Computed values of net spin moments per atom for crystals of four elements

For 14 crystals of four elements, the net spin moments per atom were calculated with PBEsol+SOC, using VASP. The results are given in the table below. Before these calculations, the structures were relaxed with r2SCAN. The column of mean atomic mass requires no calculation, as it is determined by the formula.

```
crystal     structure  mean atomic mass (u)  net moment per atom (μB)
FeCoRuGe         P3m1                    72                     1.190
KMnCuCl6         P312                    41                     0.334
KLiMnCl6         P312                    35                     0.333
Sr4MnCuO6        C2/m                    47                     0.333
TiCrSiC3         P3m1                    27                     0.296
Ti2CrSiC4        P3m1                    28                     0.247
ZrTiV2O8           P1                    31                     0.167
NiCu2SnS4         I-4                    54                     0.149
Ca2LiRuO6        I4/m                    28                     0.073
Al8FeRuOs2         Pm                    63                     0.069
TiTaCN          P-6m2                    64                     0.052
KBaTi2O6        Fm-3m                    37                     0.012
CrWPO          P4/nmm                    71                     0.000
Sr3Cu2PbO6         C2                    58                     0.000
```

There is no clear tendency linking the mean atomic mass to the net spin moment per atom here. Among the crystals listed, 3 contain ruthenium. Their mean net spin moment per atom is 0.444 μB, compared with 0.175 μB for the rest.